I calculated the minimum direct gaps of 8 crystals that contain oxygen with RPBE, using VASP 6.6.1, and the values are collected below. I used structures that had been relaxed beforehand with PBE. The mean atomic mass is taken from the formula and is not an output of the calculations.

| crystal | structure | minimum direct gap (eV) | mean atomic mass (u) |
|---|---|---|---|
| YAlO3 | R-3c | 5.1 | 32.8 |
| Mg2SiO4 | I4/mmm | 4.4 | 20.1 |
| ZrHfO4 | P-4m2 | 4.4 | 55.6 |
| BaZr2PbO6 | Pmm2 | 3.6 | 62.3 |
| BaZrAl2O6 | R32 | 3.1 | 37.9 |
| SiGeO4 | P2/c | 2.9 | 27.5 |
| ZrWO5 | I4mm | 1.5 | 50.7 |
| ZnCdO2 | Cm | 0.2 | 52.4 |

At the top of the range in minimum direct gap is YAlO3 with 5.1 eV, at the bottom ZnCdO2 with 0.2 eV. I find no clear link between the mean atomic mass and the minimum direct gap in this set.